Calculated density and maximum zone-centre phonon frequency without LO shift for crystals that contain tin

The table gives calculated density and maximum zone-centre phonon frequency without LO shift for 8 crystals that contain tin. The calculations were done in UPET at the PET-OMAD-S level.

| crystal | density (g/cm³) | max. phonon at Γ, no LO shift (cm⁻¹) |
|---|---|---|
| Si7Sn (R3m) | 3.03 | 484.8 |
| SiSnPb2P4 (I-4) | 5.82 | 463.0 |
| SrMg2InSn (I4mm) | 4.51 | 231.4 |
| Cu2Sn3 (P-3m1) | 7.76 | 160.3 |
| Ag5Sn (R32) | 10.40 | 160.1 |
| GeSn4PbSe6 (C2/m) | 6.58 | 159.4 |
| Cd3SnTe2Se2 (C2/m) | 7.07 | 142.7 |
| Lu2In3Sn3 (Pmm2) | 9.07 | 137.1 |

Most of the time, the crystals whose maximum zone-centre phonon frequency without LO shift is higher are the ones whose density is lower. One case that goes against this is Cu2Sn3 compared with GeSn4PbSe6. With a maximum zone-centre phonon frequency without LO shift of 160.3 cm⁻¹ against 159.4 cm⁻¹, Cu2Sn3 has the higher maximum zone-centre phonon frequency without LO shift, but its density of 7.76 g/cm³ is higher than the 6.58 g/cm³ of GeSn4PbSe6. The maximum zone-centre phonon frequency without LO shift is almost the same for Ag5Sn (160.1 cm⁻¹) and GeSn4PbSe6 (159.4 cm⁻¹), while the density differs clearly: 10.40 g/cm³ against 6.58 g/cm³.